Point defects in crystals that contain molybdenum: outward shift of the neighbours and defect formation energy

Here we give the outward shift of the neighbours and defect formation energy of 13 point defects in crystals that contain molybdenum. The values come from PBE+D3(BJ) calculations in VASP.

| crystal | crystal structure | defect | mean outward shift of neighbours (Å) | defect formation energy (eV) |
|---|---|---|---|---|
| Mo4Se7S | P3m1 | Mo vacancy (site 2 of 4), cell of 35 atoms | −0.04 | 5.4 |
| Mo4Te3SeS4 | Pm | Se-on-Te antisite (site 3 of 3), cell of 24 atoms | −0.04 | −0.6 |
| WMo3Se8 | P-6m2 | Mo vacancy (site 1 of 2), cell of 35 atoms | −0.03 | 5.4 |
| TiMoSe2S2 | P-6m2 | Mo-on-Ti antisite, cell of 24 atoms | −0.02 | 1.5 |
| TiMoS4 | P-6m2 | Mo-on-Ti antisite, cell of 24 atoms | −0.01 | 1.4 |
| Mo2TeSe3 | P-3m1 | Mo vacancy (next to 6 Se), cell of 35 atoms | −0.01 | 5.4 |
| WMoSe3S | P3m1 | Mo-on-W antisite, cell of 24 atoms | 0.00 | −0.4 |
| WMoTeS3 | Imm2 | W-on-Mo antisite (site 2 of 2), cell of 24 atoms | 0.00 | 0.2 |
| TaWMo2Se8 | Pmm2 | W-on-Mo antisite (site 1 of 2), cell of 24 atoms | 0.00 | 0.4 |
| NbMoS4 | P-6m2 | Nb-on-Mo antisite, cell of 24 atoms | 0.03 | −0.5 |
| Ta2WMoS8 | Pmm2 | Ta vacancy (site 2 of 2), cell of 23 atoms | 0.03 | 6.7 |
| W2Mo2Se5S3 | P3m1 | Se-on-W antisite (next to 3 S and 3 Se), cell of 36 atoms | 0.13 | 5.2 |
| TaMoTe2S2 | P-6m2 | Te-on-Ta antisite, cell of 24 atoms | 0.15 | 4.7 |

No clear pattern connects the defect formation energy with the outward shift of the neighbours in this table. The defect energies refer to neutral defects. Atoms that are added or removed come from or go to the pure elements.